Below are volume per atom, Poisson's ratio, Debye temperature and shear modulus for 10 crystals of space group Amm2. These are calculated values, obtained with PET-OMat-S in UPET 0.3.1.

```
crystal,volume per atom (Å³),Poisson's ratio,elastic Debye temperature (K),shear modulus (GPa)
Ti6BC3,10.911,0.211,765.5,135.35
MnFe3Co4B4,8.817,0.247,640.6,126.24
ScInN2,12.308,0.247,591.3,108.13
TiWSi2Ge2,14.807,0.219,477.1,102.43
Al5CoNi2PtRu,12.830,0.318,428.0,71.05
LaYRe4Si2C2,16.136,0.345,332.5,68.35
CoCu,11.346,0.330,397.5,64.18
V2Co4Si3Ge,12.805,0.379,392.2,47.82
Ca2CuGe,24.961,0.292,266.6,19.79
Cd2Hg2TeSeS2,29.923,0.356,161.1,13.86
```

Where the Poisson's ratio is higher, the shear modulus is mostly lower. Compare LaYRe4Si2C2 with Ca2CuGe. The Poisson's ratio is 0.345 for LaYRe4Si2C2 and 0.292 for Ca2CuGe. The shear modulus is 68.35 GPa for LaYRe4Si2C2 and 19.79 GPa for Ca2CuGe, so LaYRe4Si2C2 has the higher shear modulus despite its higher Poisson's ratio. The highest Poisson's ratio is found for V2Co4Si3Ge, with 0.379. The lowest is found for Ti6BC3, with 0.211.

Not all of these crystals are known to be makeable. The calculations do not settle this, and some exist only on paper.